Below are the distance to the site's neighbours and change in volume per atom of 15 point defects in crystals that contain silver. All values were calculated with PBE, using VASP.

```
crystal     crystal structure                                             defect  mean distance to neighbours (Å)  change in volume (%)
CuAgS                    Pnma                                           12.5% Cd                             2.59                   4.5
NaScAg2As2              P-62m                         Hf-doped, cell of 36 atoms                             3.21                  −0.1
MgAg                CsCl type                         Cd-doped, cell of 32 atoms                             2.93                   0.3
InAgAu3                  P3m1                         Zn-doped, cell of 30 atoms                             3.04                  −1.0
CdAgSb           half-Heusler                         Sn-doped, cell of 24 atoms                             2.89                  −0.1
AgO                  P4_2/mmc                          F-doped, cell of 32 atoms                             2.28                   1.2
Ag                        fcc                         Zn-doped, cell of 27 atoms                             2.90                  −0.8
CuAg2Sn                P2_1/m  6.25% Pb, −1.2% biaxial strain in the (001) plane                             3.10                   3.3
LiAg                     R-3m                         Zn-doped, cell of 32 atoms                             2.84                  −0.3
LiCuAg6O4                I222                         Cl-doped, cell of 24 atoms                             2.60                   6.8
Ag3AsS3                   R3c                                             25% Si                             2.17                   0.2
GaAgO2               P6_3/mmc                                            6.25% N                             2.00                   0.0
Cu3Ag3N2                P-4m2                         Mg-doped, cell of 32 atoms                             2.05                   0.1
NiAg                     R-3m                         Zn-doped, cell of 32 atoms                             2.67                  −1.0
BaAgAs               P6_3/mmc                         Zn-doped, cell of 24 atoms                             2.59                  −0.2
```

For Cl-doped LiCuAg6O4, the distance to the site's neighbours is 2.60 Å and the change in volume per atom is 6.8 %. For Zn-doped BaAgAs, these are 2.59 Å and −0.2 %. The distance to the site's neighbours is nearly the same, the change in volume per atom clearly is not. No clear connection between the distance to the site's neighbours and the change in volume per atom can be seen here. Mean change in volume per atom: 3.7 % for the 4 crystals that contain copper, −0.2 % for the rest.